## Table of change in volume per atom, substitution energy and distance to the site's neighbours: point defects in crystals that contain bismuth

This table holds change in volume per atom, substitution energy and distance to the site's neighbours of 16 point defects in crystals that contain bismuth. Each value is an LDA result from CP2K.

```
crystal      crystal structure                      defect  change in volume (%)  substitution energy (eV)  mean distance to neighbours (Å)
BiIO                    P4/nmm  Ti-doped, cell of 24 atoms                 -2.25                      -2.7                           1.9721
KBi2               cubic Laves  Sb-doped, cell of 24 atoms                 -0.60                       0.1                           3.2648
Al3BiSbAs                 P3m1  Zn-doped, cell of 24 atoms                 -0.80                       0.6                           2.5370
BiSb5Te6Se3                 Cm  Zn-doped, cell of 30 atoms                 -1.42                       0.3                           2.8829
La4Bi3                   I-43d   Y-doped, cell of 28 atoms                 -0.98                       0.2                           3.4320
In2SnBi2                  C2/m  Mg-doped, cell of 30 atoms                 -0.15                      -0.2                           3.0187
AlGaBiAs                   R3m  Cd-doped, cell of 28 atoms                  0.68                       0.6                           2.7065
BiSbTe2Se                  R3m  As-doped, cell of 30 atoms                 -1.80                       0.7                           2.7407
Bi2Sb4Te9                  P-1  Se-doped, cell of 30 atoms                 -0.99                      -0.1                           2.8525
Ga2InBi2Sb                P3m1  Ge-doped, cell of 24 atoms                  0.97                       0.7                           2.7678
Bi4Se3                    R-3m  Cl-doped, cell of 28 atoms                  0.42                      -0.4                           2.9315
BiSbTeSe2                   Cm   S-doped, cell of 30 atoms                 -0.57                       0.0                           2.7339
Bi2Se                    P-3m1   P-doped, cell of 36 atoms                 -1.22                       1.4                           2.9470
Bi3Se4                    R-3m   S-doped, cell of 28 atoms                 -0.69                      -0.1                           2.9833
GeBi2Te4                  R-3m   P-doped, cell of 28 atoms                 -2.52                       1.1                           2.7225
Bi2Se3                    R-3m  Sb-doped, cell of 35 atoms                  0.24                       1.1                           2.9824
```

Here the change in volume per atom varies without a clear connection to the distance to the site's neighbours. Nearly equal distance to the site's neighbours (2.7339 Å for S-doped BiSbTeSe2, 2.7225 Å for P-doped GeBi2Te4) comes here with clearly different change in volume per atom, -0.57 % against -2.52 %. Y-doped La4Bi3 has the largest distance to the site's neighbours in the table, 3.4320 Å. Ti-doped BiIO has the smallest, 1.9721 Å.

Energies are for neutral defects, with atoms taken from or given to the pure elements.